**Table of density and mean nearest-neighbour distance for crystals of space group P3m1 that contain phosphorus**

The data set covers 17 crystals of space group P3m1 that contain phosphorus. Their density and mean nearest-neighbour distance are computed values, from r2SCAN+D3(BJ) calculations run in VASP 6.6.1. Unlike the other columns, the mean atomic mass comes straight from the composition and involves no calculation of the crystal.

| crystal | density (g/cm³) | mean nearest-neighbour distance (Å) | mean atomic mass (u) |
|---|---|---|---|
| AlB5P3N3 | 3.1 | 1.729 | 18.00 |
| InB5P3N3 | 4.2 | 1.763 | 25.32 |
| Al2As3P4N3 | 2.3 | 2.108 | 37.05 |
| Al2BP3 | 2.5 | 2.165 | 26.28 |
| Al2InBP4 | 3.3 | 2.246 | 37.94 |
| AlSiPS | 2.3 | 2.280 | 29.53 |
| AlGePS | 3.1 | 2.318 | 40.66 |
| Zn2PCl | 3.7 | 2.322 | 49.30 |
| Al2InAsP4 | 3.5 | 2.375 | 45.95 |
| Al2GaInP4 | 3.5 | 2.378 | 45.30 |
| Al2InP3 | 3.3 | 2.381 | 43.62 |
| AlGaAsP | 4.0 | 2.383 | 50.65 |
| AlGaIn2P4 | 4.1 | 2.417 | 56.28 |
| AlSnPS | 3.6 | 2.422 | 52.18 |
| GaIn2AsP2 | 4.9 | 2.461 | 72.71 |
| SnPbP2 | 5.3 | 2.553 | 96.96 |
| PTeI | 5.3 | 2.784 | 95.16 |

There is a broad tendency for a higher mean atomic mass to go with a larger mean nearest-neighbour distance. One counter-example is Zn2PCl, whose mean atomic mass of 49.30 u is higher than the 43.62 u of Al2InP3. Even so, its mean nearest-neighbour distance is smaller, at 2.322 Å compared with 2.381 Å. The values of mean nearest-neighbour distance span from 1.729 Å (AlB5P3N3) up to 2.784 Å (PTeI). Whether each of these crystals can be made is not shown by the calculations, and some of them exist only on paper.